### Minimum optical phonon frequency, lattice parameter a and elastic constant C13 for a set of crystals of space group R3m that contain iodine

The table covers 8 crystals of space group R3m that contain iodine. Each row gives minimum optical phonon frequency, lattice parameter a and elastic constant C13 as calculated with PBE+D3(BJ), using VASP 6.6.1.

```
crystal,min. optical phonon at Γ (cm⁻¹),a (Å),C13 (GPa)
ZrHfI2N2,64.06,3.6899,13.72
LaYGeI2,56.40,4.3114,12.28
Cd2PI,33.12,4.3697,11.35
LuTlPI,47.60,4.0427,11.09
Mg2PI,49.52,4.2848,10.63
Mg2AsI,40.49,4.4047,10.22
NiICl,110.38,3.7064,9.81
Mg2SbI,33.43,4.7079,9.28
```

Cd2PI has the lowest minimum optical phonon frequency, 33.12 cm⁻¹, and NiICl the highest, 110.38 cm⁻¹. The minimum optical phonon frequency and the lattice parameter a mostly run against each other. A higher minimum optical phonon frequency usually comes with a smaller lattice parameter a. LaYGeI2 and LuTlPI go against this: LaYGeI2 has the higher minimum optical phonon frequency (56.40 cm⁻¹ against 47.60 cm⁻¹), yet its lattice parameter a is larger, 4.3114 Å against 4.0427 Å. Of the crystals in the table, 3 contain magnesium. Their mean minimum optical phonon frequency is 41.15 cm⁻¹, against 62.31 cm⁻¹ for the others.